### Selected crystals that contain cadmium: calculated mean nearest-neighbour distance, band gap and density

This table contains calculated mean nearest-neighbour distance, band gap and density for 13 crystals that contain cadmium. Method: r2SCAN. Code: GPAW. The mean atomic mass is not a calculated result. It follows from the chemical formula.

```
crystal                mean nearest-neighbour distance (Å)  band gap (eV)  mean atomic mass (u)  density (g/cm³)
CdHgSeS (Pmm2)                                      2.5859           0.37                106.01              6.4
CdB2H8 (P4_2nm)                                     1.2945           4.32                 12.92              2.3
CdPbS2 (I4/mcm)                                     2.7265           0.32                 95.93              7.0
Zr5CdPb3 (P6_3/mcm)                                 2.9609           0.00                132.24              9.7
Mg3Cd (P6_3/mmc)                                    3.0919           0.00                 46.33              3.6
LuY2Cd3 (P-3m1)                                     3.1784           0.00                115.00              7.5
Cd7Sn (P4/mmm)                                      3.1121           0.00                113.20              8.4
CaCd (CsCl type)                                    3.3045           0.00                 76.24              4.6
CdCuSb (half-Heusler)                               2.7319           0.00                 99.24              7.9
MgCdS2 (R-3m)                                       2.6471           1.95                 50.21              4.4
ZnCd3TeSe2S (Amm2)                                  2.5696           0.40                 90.03              5.4
K4CdSb2 (R-3m)                                      3.1786           1.18                 73.19              2.7
Al2CdS4 (I-4)                                       2.3003           3.37                 42.09              3.1
```

The table shows a broad inverse relation between density and band gap: a higher density usually accompanies a smaller band gap. Counter to this, CdHgSeS combines a higher density than Mg3Cd (6.4 g/cm³ against 3.6 g/cm³) with a larger band gap (0.37 eV against 0.00 eV). The tendency also fails for CdPbS2 relative to CaCd. With a higher density (7.0 g/cm³ against 4.6 g/cm³), CdPbS2 has a band gap of 0.32 eV, which is larger than the 0.00 eV of CaCd.